Crystals with the zinc-blende structure: band gaps

The band gaps given here for 14 crystals with the zinc-blende structure are computed values. They come from HSE06 calculations carried out with VASP. Before these calculations, all structures had been relaxed with PBE. Unlike the other columns, the mean atomic mass is not computed. It is fixed by the composition.

```
crystal,band gap (eV),mean atomic mass (u)
HgTe,0.000,164.1
InBi,0.000,161.9
HfC,1.012,95.3
NaSb,0.000,72.4
ZnSe,2.277,72.2
TiGe,0.700,60.2
ZnS,3.244,48.7
BeSe,3.551,44.0
GaN,2.775,41.9
ZnO,2.291,40.7
NiO,0.000,37.3
ScN,3.631,29.5
MgS,4.443,28.2
BN,5.789,12.4
```

In the series ZnO 2.291 eV, ZnS 3.244 eV, ZnSe 2.277 eV, one element moves down its group. The band gap does not change in one direction throughout. Crystals with a higher mean atomic mass tend to have a smaller band gap. The trend is not strict.

An example against the trend is ZnSe. Its mean atomic mass of 72.2 u exceeds the 37.3 u of NiO. Its band gap of 2.277 eV is nonetheless larger than that of NiO, which is 0.000 eV. 3 crystals in the table contain nitrogen. Their mean band gap is 4.065 eV. The remaining crystals average 1.593 eV.